**Crystals of three elements: density and volume per atom**

Given: the density and volume per atom of 16 crystals of three elements, as calculated with PBE in the unnamed code. Unlike the other columns, the mean atomic mass comes from the formula, not from the calculations.

<table>
<tr><th>crystal</th><th>mean atomic mass (u)</th><th>density (g/cm³)</th><th>volume per atom (Å³)</th></tr>
<tr><td>Ti2Al3N5 (R-3m)</td><td>25</td><td>4.6</td><td>8.9</td></tr>
<tr><td>TiNiS2 (P-6m2)</td><td>43</td><td>4.9</td><td>14.4</td></tr>
<tr><td>Al6FeCo5 (P4/mmm)</td><td>43</td><td>6.1</td><td>11.6</td></tr>
<tr><td>ZnGeP2 (chalcopyrite)</td><td>50</td><td>4.0</td><td>20.5</td></tr>
<tr><td>LiTa2O5 (P-62m)</td><td>56</td><td>6.6</td><td>14.1</td></tr>
<tr><td>Co2IrN3 (P6_3/mmc)</td><td>59</td><td>10.7</td><td>9.1</td></tr>
<tr><td>Zn2BeSe3 (Imm2)</td><td>63</td><td>4.9</td><td>21.3</td></tr>
<tr><td>GeSn2N2 (C2/m)</td><td>68</td><td>6.8</td><td>16.6</td></tr>
<tr><td>SrIn4O3 (Im-3m)</td><td>74</td><td>6.1</td><td>20.3</td></tr>
<tr><td>Ge3SnSe4 (P4/mmm)</td><td>82</td><td>5.6</td><td>24.1</td></tr>
<tr><td>Os2SiC2 (P6mm)</td><td>87</td><td>10.0</td><td>14.3</td></tr>
<tr><td>Mg3Cd2Te5 (R3m)</td><td>94</td><td>4.4</td><td>35.2</td></tr>
<tr><td>PdPt2Se6 (R-3)</td><td>108</td><td>7.1</td><td>25.4</td></tr>
<tr><td>In4BiSb3 (Amm2)</td><td>129</td><td>5.7</td><td>37.4</td></tr>
<tr><td>NbOs2Te3 (P-3m1)</td><td>143</td><td>11.8</td><td>20.2</td></tr>
<tr><td>PdPt3Si (Pm-3m)</td><td>144</td><td>10.7</td><td>22.4</td></tr>
</table>

The volume per atom ranges from 8.9 Å³ for Ti2Al3N5 to 37.4 Å³ for In4BiSb3. Crystals with a higher mean atomic mass mostly have a larger volume per atom. Os2SiC2 breaks this tendency: its mean atomic mass is higher than that of ZnGeP2 (87 u against 50 u), yet its volume per atom is smaller (14.3 Å³ against 20.5 Å³). Split the table: 3 crystals contain nitrogen, with a mean volume per atom of 11.5 Å³. The others average 21.6 Å³.